Calculated shear modulus, minimum direct gap and volume per atom, crystals that contain titanium

This table holds shear modulus, minimum direct gap and volume per atom of 7 crystals that contain titanium. None of it is measured. I calculated everything with LDA in the unnamed plane-wave code.

```
crystal        structure  shear modulus (GPa)  minimum direct gap (eV)  volume per atom (Å³)
TiO2            P4_2/mnm                  115                      1.9                10.057
TiSiC2              P3m1                   78                      1.1                11.310
CaTi2PbO6         P4/mmm                  110                      2.1                11.357
TiO2                C2/m                   67                      3.0                11.505
Ba2SrCaTi4O12     I4/mmm                  115                      1.9                11.702
HfTi2Pb3O9            Cm                   44                      2.4                12.575
Cs2TiI5Br           I4mm                    8                      0.6                36.553
```

For CaTi2PbO6 and TiO2 (C2/m) the volume per atom is almost equal (11.357 Å³, 11.505 Å³). Their shear moduli differ clearly, 110 GPa and 67 GPa. Crystals with a larger volume per atom mostly have a lower shear modulus. Compare Ba2SrCaTi4O12 and TiSiC2. The volume per atom of Ba2SrCaTi4O12 is larger (11.702 Å³ against 11.310 Å³), but its shear modulus, 115 GPa, is higher than that of TiSiC2, 78 GPa.